Using AM05 in ABINIT, the minimum direct gaps were calculated for 10 crystals of three elements, and the results are tabulated below. All structures were relaxed with r2SCAN before these calculations. Mean atomic masses are given for reference and follow from the formulae.

| crystal | structure | minimum direct gap (eV) | mean atomic mass (u) |
|---|---|---|---|
| GaAgTe2 | I-42d | 0.305 | 108.2 |
| ZrSiC2 | P3m1 | 0.845 | 35.8 |
| TiSiC2 | P3m1 | 1.039 | 25.0 |
| B2AsP | P-4m2 | 1.262 | 31.9 |
| MgTiN2 | R-3m | 1.405 | 25.0 |
| Nb2MoO8 | Cmm2 | 1.747 | 37.3 |
| GeSiC2 | R3m | 2.058 | 31.2 |
| MgHfN2 | R-3m | 2.276 | 57.7 |
| AlAgO2 | P6_3/mmc | 2.520 | 41.7 |
| RbPbBr3 | Pnma | 2.896 | 106.5 |

The data show no evident relation between the mean atomic mass and the minimum direct gap. Compare GaAgTe2 and RbPbBr3: close in mean atomic mass (108.2 u, 106.5 u), they are well apart in minimum direct gap (0.305 eV, 2.896 eV).